I calculated the minimum direct gaps of 12 crystals of space group Immm with LDA (VWN) in FLEUR, and the results are in the table below. These values were computed on structures that had already been relaxed with PBEsol. Unlike the other columns, the mean atomic mass was not calculated but taken from the formula.

| crystal | minimum direct gap (eV) | mean atomic mass (u) |
|---|---|---|
| GeSn3O8 | 0.91 | 46.4 |
| Li2NiO2 | 0.97 | 20.9 |
| Ti3GeO8 | 1.30 | 28.7 |
| Sc2AlN3 | 1.48 | 26.5 |
| Sc2InN3 | 1.55 | 41.1 |
| HfGe3O8 | 1.56 | 43.7 |
| Sc2GaN3 | 1.62 | 33.6 |
| Li2PtO2 | 1.87 | 48.2 |
| Hf3GeO8 | 2.12 | 61.3 |
| Si2GeSnO8 | 2.43 | 31.3 |
| Mg2CdO3 | 2.49 | 34.8 |
| KNa2Cl3 | 4.66 | 31.9 |

The minimum direct gap ranges from 0.91 eV for GeSn3O8 to 4.66 eV for KNa2Cl3. Knowing the minimum direct gap of one of these crystals doesn't tell you much about its mean atomic mass.